Results for sheets that contain bromine: band gap and ionisation energy

This table holds band gap and ionisation energy of 10 sheets that contain bromine, each computed with r2SCAN+rVV10 using the unnamed code.

```json
[
  {"crystal": "CrBr2", "form": "single layer", "band gap (eV)": 0.985, "ionisation energy (eV)": 5.3},
  {"crystal": "MoTe4Br", "form": "single layer", "band gap (eV)": 1.254, "ionisation energy (eV)": 5.3},
  {"crystal": "GeSnI2Br2", "form": "3 layers", "band gap (eV)": 1.851, "ionisation energy (eV)": 6.0},
  {"crystal": "HfBrN", "form": "single layer", "band gap (eV)": 2.531, "ionisation energy (eV)": 6.4},
  {"crystal": "CrSBr", "form": "single layer", "band gap (eV)": 1.124, "ionisation energy (eV)": 6.6},
  {"crystal": "NiBr2", "form": "single layer", "band gap (eV)": 1.820, "ionisation energy (eV)": 6.6},
  {"crystal": "PbIBr", "form": "single layer", "band gap (eV)": 2.819, "ionisation energy (eV)": 6.8},
  {"crystal": "LiBiBr2Cl2", "form": "single layer", "band gap (eV)": 3.441, "ionisation energy (eV)": 6.9},
  {"crystal": "AlBr3", "form": "3 layers", "band gap (eV)": 4.311, "ionisation energy (eV)": 7.3},
  {"crystal": "PbBr2", "form": "single layer", "band gap (eV)": 3.206, "ionisation energy (eV)": 7.3}
]
```

The band gap and the ionisation energy tend to rise together, with some exceptions. GeSnI2Br2 and CrSBr run against this: GeSnI2Br2 has the larger band gap (1.851 eV against 1.124 eV), yet its ionisation energy is lower, 6.0 eV against 6.6 eV. The band gap spans 0.985 eV (CrBr2) to 4.311 eV (AlBr3).